Computed net spin moments per atom of crystals that contain nickel

We calculated the net spin moments per atom of 9 crystals that contain nickel with optB88-vdW. The runs were done in VASP 6.6.1. The table below collects the results. Structural relaxation preceded these calculations and used PBE. Unlike the other columns, the mean atomic mass comes from the formula.

```json
[
  {"crystal": "HfCoNi", "structure": "P-4m2", "mean atomic mass (u)": 98.7, "net moment per atom (μB)": 0.1},
  {"crystal": "TiNiO3", "structure": "R3c", "mean atomic mass (u)": 30.9, "net moment per atom (μB)": 0.4},
  {"crystal": "Ba2LaNi3O7", "structure": "Pmmm", "mean atomic mass (u)": 54.0, "net moment per atom (μB)": 0.2},
  {"crystal": "Zn2NiO3", "structure": "P-3m1", "mean atomic mass (u)": 39.6, "net moment per atom (μB)": 0.0},
  {"crystal": "Sr2NiIrO6", "structure": "I4/m", "mean atomic mass (u)": 52.2, "net moment per atom (μB)": 0.5},
  {"crystal": "Fe7Co5NiPt", "structure": "Amm2", "mean atomic mass (u)": 67.1, "net moment per atom (μB)": 2.1},
  {"crystal": "HfCoNi", "structure": "Imma", "mean atomic mass (u)": 98.7, "net moment per atom (μB)": 0.0},
  {"crystal": "CsNiCl3", "structure": "P6_3/mmc", "mean atomic mass (u)": 59.6, "net moment per atom (μB)": 0.4},
  {"crystal": "FeNiH4", "structure": "Cmmm", "mean atomic mass (u)": 19.8, "net moment per atom (μB)": 0.4}
]
```

No systematic dependence of the mean atomic mass on the net spin moment per atom appears in these data.